Calculations with r2SCAN in the unnamed code were made for 13 crystals that contain bismuth, and the elastic constant C12 and elastic constant C11 obtained from them are listed below.

\begin{tabular}{lrrr}
\hline
crystal & structure & C12 (GPa) & C11 (GPa) \\
\hline
In2AgBiSe2 & I-4m2 & 26.40 & 71.6 \\
NaBiSe2 & R-3m & 22.91 & 80.9 \\
In2CuBiSe2 & I-4m2 & 27.65 & 82.5 \\
In5Bi2P3 & I-4m2 & 24.32 & 91.2 \\
Ca4BiSbO & I4mm & 25.82 & 105.7 \\
Ca4BiPO & I4mm & 29.88 & 112.5 \\
LuPtBi & half-Heusler & 73.73 & 160.9 \\
IrBi3 & Im-3 & 44.58 & 166.6 \\
Sr2MgBiO6 & Fm-3m & 65.02 & 225.7 \\
Li2NbBiO6 & R-3 & 57.52 & 243.4 \\
CrBiO3 & R32 & 152.58 & 246.8 \\
GaIn2BiO6 & R3 & 152.02 & 280.7 \\
AlBiO3 & cubic perovskite & 141.47 & 348.7 \\
\hline
\end{tabular}

The values of the elastic constant C12 spanned the range between NaBiSe2, with 22.91 GPa, and CrBiO3, with 152.58 GPa. Crystals with a higher elastic constant C11 tended to have a higher elastic constant C12 as well.

One exception was In5Bi2P3: its elastic constant C11 was higher than that of In2AgBiSe2 (91.2 GPa against 71.6 GPa), yet its elastic constant C12, 24.32 GPa, was lower than the 26.40 GPa of In2AgBiSe2. Similarly, Ca4BiSbO showed a higher elastic constant C11 than In2CuBiSe2 (105.7 GPa and 82.5 GPa, respectively) and nevertheless an elastic constant C12 that was lower (25.82 GPa and 27.65 GPa). For Li2NbBiO6 and CrBiO3, the elastic constant C11 was almost the same (243.4 GPa and 246.8 GPa), while the elastic constant C12 was not (57.52 GPa and 152.58 GPa). For the 7 crystals that contain oxygen, the mean elastic constant C12 was 89.19 GPa. For the rest of the table it was 36.60 GPa.

It should be kept in mind that some of these crystals existed only on paper, and calculations of this kind did not establish whether each could be made.